Calculated minimum direct gap, effective hole mass and effective electron mass of crystals of four elements

The minimum direct gap, effective hole mass and effective electron mass of 6 crystals of four elements were computed with Quantum ESPRESSO 7.5, using PBE, and are shown in the following table. All structures come from a preceding relaxation carried out with PBEsol. It should be remembered that not all of these crystals need be makeable. The calculations do not decide this, and some exist only on paper.

```
crystal            minimum direct gap (eV)  hole mass (mₑ)  electron mass (mₑ)
AuAsP2S7 (C2)                         1.18           0.829                0.48
Li2TaNbO6 (R-3)                       3.07           1.847                0.63
LaAl2BiO6 (I-42m)                     2.67           1.259                0.31
Sc3AlInN5 (I4mm)                      0.38           0.353                0.26
Y2GaBN4 (P3m1)                        1.22           1.816                0.21
AlGaSbAs (R3m)                        0.43           0.116                0.08
```

If one sorts the crystals by effective hole mass, the minimum direct gap mostly increases along with it: a larger effective hole mass tends to come with a larger minimum direct gap. Compare Sc3AlInN5 with AlGaSbAs. The effective hole mass of Sc3AlInN5 is larger (0.353 mₑ against 0.116 mₑ), while its minimum direct gap is smaller (0.38 eV against 0.43 eV), contrary to the tendency.